## Computed effective electron mass, minimum direct gap and volume per atom for a set of crystals that contain tellurium

Using the unnamed code at the r2SCAN level, the effective electron mass, minimum direct gap and volume per atom were computed for 12 crystals that contain tellurium, and the table below reports them.

```
crystal      structure  electron mass (mₑ)  minimum direct gap (eV)  volume per atom (Å³)
Pb6TeSe5          P3m1               0.248                    1.160                 37.15
La2BeAs2Te       P-6m2               0.706                    1.865                 34.00
Te6Br2O11         Cmcm               0.924                    3.031                 17.21
MgPb2TeO6        Fm-3m               0.489                    3.446                 12.73
CsNaTe          P4/nmm               0.344                    1.959                 44.07
Li2CdSiTe4         I-4               0.624                    2.114                 31.15
Zn5Te3S2           R3m               0.163                    0.789                 24.87
Cd6TeS5             C2               0.137                    1.293                 26.82
Cd2TeSe             Cm               0.092                    0.833                 31.94
Cs2BiSbTe4        C2/m               0.168                    1.540                 40.66
Ga2GeTe          I-42d               0.043                    0.690                 26.52
Mg5Hg2Te6Se       Imm2               0.174                    1.657                 33.06
```

In general, a larger effective electron mass goes along with a larger minimum direct gap in these crystals, with some exceptions. A counterexample appears with Pb6TeSe5 and Cs2BiSbTe4: with 0.248 mₑ against 0.168 mₑ, Pb6TeSe5 has the larger effective electron mass, and still its minimum direct gap is smaller, at 1.160 eV compared with 1.540 eV. The tendency is broken by La2BeAs2Te and MgPb2TeO6 as well, since La2BeAs2Te has the larger effective electron mass (0.706 mₑ against 0.489 mₑ) while its minimum direct gap, 1.865 eV, is smaller than the 3.446 eV of MgPb2TeO6. Looking at the effective electron mass column, Te6Br2O11 stands at the top with 0.924 mₑ, whereas Ga2GeTe, at 0.043 mₑ, has the smallest effective electron mass of the table.